### Band gap and effective electron mass computed for a set of crystals that contain germanium

The table lists band gap and effective electron mass for 12 crystals that contain germanium, calculated with LDA in VASP. The geometries of the crystals come from an earlier relaxation with rVV10. With LDA, calculated band gaps tend to be smaller than measured values.

| crystal | band gap (eV) | electron mass (mₑ) |
|---|---|---|
| GeSnO2 (Cmc2_1) | 1.42 | 0.425 |
| GeSnBi2Sb2S8 (R3m) | 0.50 | 0.251 |
| Ge5Sn2PbTe2Se6 (Cm) | 0.62 | 0.275 |
| ZnGeO2 (P4/nmm) | 1.11 | 0.499 |
| HfGe3Sn2O9 (P4mm) | 1.52 | 0.521 |
| Ge4TeSeSO (Pm) | 0.31 | 0.377 |
| GePbO2 (P4/nmm) | 1.18 | 0.361 |
| Ge2BrN (Pmn2_1) | 0.89 | 0.471 |
| HfTi2Ge3O9 (P4mm) | 1.47 | 1.114 |
| MgGeSn2O4 (Pm) | 1.01 | 0.420 |
| MgGeO2 (P4/nmm) | 1.36 | 0.481 |
| Ge4PbTe4S (R3m) | 0.65 | 0.238 |

In most pairs of crystals, the one with the larger band gap also has the larger effective electron mass. The comparison of GeSnO2 with ZnGeO2 runs against the tendency: the band gap of GeSnO2 is larger (1.42 eV against 1.11 eV), whereas its effective electron mass is smaller (0.425 mₑ against 0.499 mₑ).

The 3 crystals that contain sulfur have a mean effective electron mass of 0.289 mₑ, compared with 0.507 mₑ for the others. The effective electron mass ranges from 0.238 mₑ for Ge4PbTe4S to 1.114 mₑ for HfTi2Ge3O9.